**Computed minimum direct gap, ionisation energy and electron affinity of selected films that contain antimony**

The minimum direct gap, ionisation energy and electron affinity of 18 films that contain antimony were calculated with PBEsol, using GPAW, and are collected in the table.

| crystal | crystal structure | film | minimum direct gap (eV) | ionisation energy (eV) | electron affinity (eV) |
|---|---|---|---|---|---|
| LiSbBr2F2(100) | Pmn2_1 | 7.8 Å | 3.110 | 6.449 | 3.339 |
| Al6SbAs2P3(100) | C2 | 18.0 Å | 0.718 | 5.284 | 4.566 |
| Al2InSbAs2(100) | Imm2 | 4.2 Å | 1.407 | 5.174 | 3.767 |
| AlSb(110) | zinc blende | 4.4 Å | 1.523 | 5.173 | 3.812 |
| AlBSbAs(11-20) | P3m1 | 3.8 Å | 0.754 | 5.108 | 4.386 |
| GaInSbAs(11-20) | P3m1 | 6.5 Å | 1.061 | 5.064 | 4.396 |
| InAlSb2(11-20) | R3m | 4.5 Å | 1.367 | 5.004 | 3.777 |
| InBSb2(11-20) | P3m1 | 4.0 Å | 0.677 | 4.962 | 4.315 |
| ZnSiSb2(11-20) | R3m | 4.3 Å | 0.742 | 4.962 | 4.253 |
| Bi3SbTe3Se3(010) | Cm | 4.2 Å | 1.371 | 4.896 | 3.566 |
| In2SbP(110) | – | 9 Å, P at the surface | 0.519 | 4.869 | 4.350 |
| In3SbAs2(100) | I-4m2 | 4.4 Å | 1.057 | 4.866 | 3.809 |
| GaIn4Sb5(100) | Imm2 | 4.6 Å | 1.184 | 4.821 | 3.793 |
| GaInSb2(11-20) | – | 9 Å, Sb at the surface | 1.129 | 4.806 | 3.878 |
| AlGa3Sb4(11-20) | P3m1 | 10.8 Å | 1.069 | 4.804 | 3.935 |
| LiSbS2(001) | C2/c | 5.5 Å | 0.684 | 4.763 | 4.079 |
| GaInBiSb(11-20) | R3m | 4.5 Å | 1.169 | 4.671 | 3.780 |
| Ga5Sb4As(010) | Cm | 8.5 Å | 0.866 | 4.643 | 4.001 |

Crystals with a larger minimum direct gap tend to have a smaller electron affinity. GaInSbAs(11-20) and LiSbS2(001) run counter to this trend. The minimum direct gap is 1.061 eV for GaInSbAs(11-20) and 0.684 eV for LiSbS2(001), whereas the electron affinity is 4.396 eV and 4.079 eV, so that the electron affinity of GaInSbAs(11-20) is larger despite its larger minimum direct gap. Al6SbAs2P3(100) and In2SbP(110) do not follow the tendency either. The minimum direct gap of Al6SbAs2P3(100) (0.718 eV) is larger than that of In2SbP(110) (0.519 eV), and the electron affinity of Al6SbAs2P3(100) (4.566 eV) is nevertheless larger than that of In2SbP(110) (4.350 eV). The smallest minimum direct gap in the table is that of In2SbP(110) (0.519 eV), and the largest minimum direct gap is that of LiSbBr2F2(100) (3.110 eV).